Table of density, mean nearest-neighbour distance and minimum direct gap for crystals of three elements

For 18 crystals of three elements, the density, mean nearest-neighbour distance and minimum direct gap given here were calculated with PBE+D3(BJ), using VASP. Unlike the other columns, the mean atomic mass comes from the formula alone and not from the calculations.

| crystal | structure | density (g/cm³) | mean nearest-neighbour distance (Å) | mean atomic mass (u) | minimum direct gap (eV) |
|---|---|---|---|---|---|
| ZnSnO2 | I4mm | 5.521 | 2.11 | 54.02 | 1.27 |
| Al4As3P | Cm | 3.415 | 2.41 | 45.46 | 1.71 |
| Ti2CO2 | I-4m2 | 3.698 | 1.88 | 27.95 | 0.91 |
| GePbF8 | C2/m | 5.178 | 1.90 | 43.18 | 2.24 |
| Mg3Zn2S5 | I4/mmm | 3.633 | 2.54 | 36.40 | 1.40 |
| Mo2SeS3 | Imm2 | 5.678 | 2.42 | 61.18 | 1.23 |
| MgHgS10 | C2/m | 3.436 | 2.16 | 45.46 | 0.24 |
| MgH2O2 | P-3m1 | 2.457 | 1.20 | 11.66 | 4.53 |
| MgI2O6 | P3 | 4.883 | 1.87 | 41.57 | 3.46 |
| ZnSnS3 | P3m1 | 4.190 | 2.45 | 56.05 | 0.93 |
| MgSnO2 | Amm2 | 5.349 | 2.11 | 43.75 | 1.27 |
| Bi3SbS6 | R3m | 6.254 | 2.76 | 94.11 | 0.44 |
| WTeS | P6_3mc | 9.318 | 2.52 | 114.50 | 1.47 |
| VAsO5 | Pmn2_1 | 3.716 | 1.72 | 29.41 | 1.77 |
| MgSnO2 | Pmm2 | 4.471 | 2.05 | 43.75 | 1.46 |
| NaHS | Pbcm | 1.927 | 1.83 | 18.69 | 3.23 |
| BiSb3S6 | Cm | 5.267 | 2.68 | 76.66 | 0.32 |
| MgPbO2 | P4mm | 6.521 | 2.11 | 65.88 | 2.37 |

Bi3SbS6 shows the largest mean nearest-neighbour distance in the table (2.76 Å), while the smallest belongs to MgH2O2 (1.20 Å). Where the mean atomic mass is higher, the mean nearest-neighbour distance is mostly larger as well. ZnSnO2 goes against this trend. Its mean atomic mass is higher than that of Mg3Zn2S5, 54.02 u against 36.40 u. Yet its mean nearest-neighbour distance is smaller, 2.11 Å against 2.54 Å.